# Crystals of two elements, calculated maximum zone-centre phonon frequency without LO shift, elastic constant C12 and minimum optical phonon frequency

Values of maximum zone-centre phonon frequency without LO shift, elastic constant C12 and minimum optical phonon frequency for 13 crystals of two elements are given below. They were calculated with UPET 0.3.1 at the PET-OMAD-S+D3(BJ) level.

| crystal | max. phonon at Γ, no LO shift (cm⁻¹) | C12 (GPa) | min. optical phonon at Γ (cm⁻¹) |
|---|---|---|---|
| Sn3N4 (I-43d) | 703.10 | 75.4 | 68.82 |
| SnC7 (P-43m) | 1138.80 | 191.4 | 312.28 |
| TiO2 (P4_2/mnm) | 799.32 | 425.3 | 54.81 |
| InP (wurtzite) | 336.99 | 52.7 | 50.31 |
| AlAs (wurtzite) | 365.03 | 53.8 | 54.11 |
| CdSe (wurtzite) | 195.44 | 50.6 | 27.90 |
| InSb (wurtzite) | 182.44 | 32.4 | 26.74 |
| InAs (wurtzite) | 218.73 | 47.8 | 36.35 |
| Sn3N4 (P6_3/m) | 771.72 | 110.3 | -271.19 |
| InN (wurtzite) | 571.13 | 113.4 | 77.86 |
| Sb2Se3 (R-3m) | 204.94 | 28.7 | 55.43 |
| Sb2S3 (R-3m) | 292.98 | 30.7 | 55.47 |
| AlN (wurtzite) | 727.19 | 139.2 | 225.08 |

Crystals with a higher elastic constant C12 mostly have a higher maximum zone-centre phonon frequency without LO shift as well. CdSe and Sb2S3 go against this tendency. CdSe has the higher elastic constant C12 of the two (50.6 GPa against 30.7 GPa). Yet its maximum zone-centre phonon frequency without LO shift is lower: 195.44 cm⁻¹ against 292.98 cm⁻¹. The same happens for InSb and Sb2Se3. Of the two, InSb has the higher elastic constant C12 (32.4 GPa vs. 28.7 GPa). Its maximum zone-centre phonon frequency without LO shift is still lower (182.44 cm⁻¹ vs. 204.94 cm⁻¹). In the table below, a phonon frequency with a minus sign is imaginary. The structure is then not stable in the form given.